## Results for crystals of three elements: band gaps

This table holds calculated band gaps for 10 crystals of three elements. The calculations were done in VASP 6.6.1 at the HSE06 level. Before these calculations, all structures were relaxed with PBEsol. Mind that the mean atomic mass is not calculated here. It is fixed by the chemical formula.

| crystal | band gap (eV) | mean atomic mass (u) |
|---|---|---|
| KTaO3 (R-3) | 6.2 | 53.61 |
| K2MnF4 (I4/mmm) | 4.8 | 29.88 |
| ZnBe3Se4 (P3m1) | 3.5 | 51.04 |
| K4BrCl3 (R-3m) | 5.9 | 42.83 |
| TaVO5 (Cmcm) | 2.2 | 44.56 |
| LaPrCl6 (P-6) | 4.5 | 61.56 |
| Ga3SbP2 (I-4m2) | 1.3 | 65.48 |
| MgMnTe2 (P-4m2) | 2.4 | 83.61 |
| YScN2 (I4_1/amd) | 1.0 | 40.47 |
| AgBF4 (Cmcm) | 5.3 | 32.45 |

The largest band gap in the table belongs to KTaO3, at 6.2 eV. The smallest belongs to YScN2, at 1.0 eV. In this table, the mean atomic mass and the band gap show no clear relation. If we separate the 3 crystals that contain potassium from the rest, their mean band gap is 5.6 eV, against 2.9 eV for the rest.